Films with (110) faces: band gap, ionisation energy and electron affinity

The values of band gap, ionisation energy and electron affinity in this table are calculated, not measured. They come from HSEsol runs in VASP 6.6.1 for 15 films with (110) faces. Structures were relaxed beforehand with PBE.

| crystal | crystal structure | film | band gap (eV) | ionisation energy (eV) | electron affinity (eV) |
|---|---|---|---|---|---|
| InP(110) | zinc blende | 10.5 Å | 1.7 | 5.6 | 3.922 |
| CdPdO2(110) | Pmna | 5.3 Å | 2.1 | 6.2 | 4.122 |
| MgO(110) | rock salt | 13.5 Å | 3.5 | 5.8 | 2.323 |
| AlAs(110) | zinc blende | 6.1 Å | 0.9 | 5.9 | 4.961 |
| CsH(110) | CsCl type | 8.2 Å | 2.7 | 3.4 | 0.758 |
| BSb(110) | zinc blende | 9.3 Å | 0.9 | 5.2 | 4.320 |
| ZnTe(110) | zinc blende | 13.1 Å | 2.3 | 5.8 | 3.439 |
| Li3Sb(110) | Fm-3m | 18.5 Å | 1.5 | 4.3 | 2.849 |
| SnS(110) | Pnma | 5.7 Å | 1.4 | 5.8 | 4.340 |
| CsRbI2(110) | – | 11 Å, Rb at the surface | 4.3 | 6.1 | 1.783 |
| Zr2Sn3O10(110) | – | 7 Å, Zr at the surface | 3.3 | 7.1 | 3.792 |
| InCuSe2(110) | I-42d | 8.3 Å | 1.4 | 5.8 | 4.354 |
| CdS(110) | zinc blende | 16.5 Å | 2.2 | 6.7 | 4.450 |
| GaCuS2(110) | I-42d | 7.6 Å | 2.5 | 6.2 | 3.725 |
| SiGe(110) | zinc blende | 7.9 Å, H-capped | 1.8 | 5.0 | 3.201 |

The electron affinity ranges from 0.758 eV for CsH(110) to 4.961 eV for AlAs(110). In this table, the electron affinity tends to be smaller where the band gap is larger. Zr2Sn3O10(110) and Li3Sb(110) do not fit the tendency. The band gap is 3.3 eV for Zr2Sn3O10(110) and 1.5 eV for Li3Sb(110). The electron affinity is 3.792 eV for Zr2Sn3O10(110) and 2.849 eV for Li3Sb(110), so the electron affinity of Zr2Sn3O10(110) is larger.